The table lists the band gaps of 11 crystals that contain cadmium, calculated with PBEsol+D3 in SIESTA 5.4.2. Structural relaxation had been carried out beforehand with PBE, and those structures were used without change. The mean atomic mass was not calculated but followed directly from the formula of each crystal.

```
crystal,structure,band gap (eV),mean atomic mass (u)
Zn5CdS6,P3m1,1.58,52.6
MgCd2SeS2,P3m1,1.41,65.4
MgIn4CdO8,F-43m,1.20,51.7
Be3Cd3Se5S,P3m1,1.02,65.9
ZnCdSn4O6,Cm,0.96,62.4
Cd2SiO4,Pbam,0.77,45.3
Cd6SeS5,P3m1,0.75,76.1
MgCd4Se5,R3m,0.73,86.9
ZnCdTeSe,Pm,0.60,96.1
Cd5Te2S3,R3m,0.00,91.3
SrCdGeTe4,P-42m,0.00,111.9
```

A mean band gap of 0.20 eV was found for the 3 crystals that contain tellurium, against 1.05 eV for the others. When the crystals were compared pairwise, the one with the larger band gap usually had the lower mean atomic mass. Compared with Cd2SiO4, MgCd2SeS2 had a larger band gap (1.41 eV against 0.77 eV) but a higher mean atomic mass (65.4 u against 45.3 u), contrary to the trend.